### Band gaps of crystals with the spinel structure that contain oxygen from calculation

The following table gives band gaps for 10 crystals with the spinel structure that contain oxygen. The values were obtained with WC, as implemented in FLEUR. The geometries were taken from an earlier relaxation with PBEsol. Unlike the other columns, the mean atomic mass requires no calculation beyond the formula.

```
crystal	mean atomic mass (u)	band gap (eV)
MgAl2O4	20.32	5.23
LiV2O4	24.69	0.00
Mn2SiO4	28.85	0.00
Sc2ZnO4	31.33	3.02
MnFe2O4	32.95	0.00
Ni2CuO4	34.99	0.00
GeNi2O4	36.29	0.65
MnGa2O4	36.91	0.37
ZnGa2O4	38.40	2.50
Pd2SiO4	43.56	0.00
```

In this table, the mean atomic mass and the band gap show no clear relation.

The band gaps obtained with WC are typically smaller than those measured.